The table lists the ionisation energy and minimum direct gap of 15 films with (11-20) faces, calculated with HSE06@PBE in GPAW 26.7.0. All calculations used structures relaxed beforehand with r2SCAN.

```
crystal	crystal structure	film	ionisation energy (eV)	minimum direct gap (eV)
Na2PtC2(11-20)	P-3m1	9.1 Å	4.09	0.86
GeSnTeSe(11-20)	R3m	10.5 Å	4.87	1.03
GaAlAs2(11-20)	R3m	6.0 Å	5.59	1.10
Si3Ge(11-20)	R3m	11.6 Å, H-capped	4.90	1.55
Si5Sn(11-20)	P3m1	8.0 Å, H-capped	5.04	1.79
MgCdS2(11-20)	R-3m	11.4 Å	5.80	1.82
GeSnSeS(11-20)	R3m	4.0 Å	5.23	2.09
AlInAsP(11-20)	P3m1	6.2 Å	5.89	2.12
AlGa2As3(11-20)	P3m1	8.0 Å	5.50	2.12
Cd2TeSe(11-20)	P3m1	8.9 Å	6.04	2.17
Ga2AsP(11-20)	R3m	7.8 Å	5.52	2.34
Si4GeSn(11-20)	P3m1	4.0 Å, H-capped	5.43	2.70
MgHfIn2O6(11-20)	P-3m1	3.5 Å	7.33	3.59
MgSe(11-20)	wurtzite	8.4 Å	6.90	3.79
KSrCO3F(11-20)	P-6m2	13.1 Å	6.86	5.34
```

Values of minimum direct gap range from 0.86 eV for Na2PtC2(11-20) to 5.34 eV for KSrCO3F(11-20). Across the table, a larger minimum direct gap and a higher ionisation energy generally occur together. GeSnSeS(11-20) runs against this trend: its minimum direct gap is larger than that of GaAlAs2(11-20) (2.09 eV against 1.10 eV), yet its ionisation energy is lower (5.23 eV against 5.59 eV).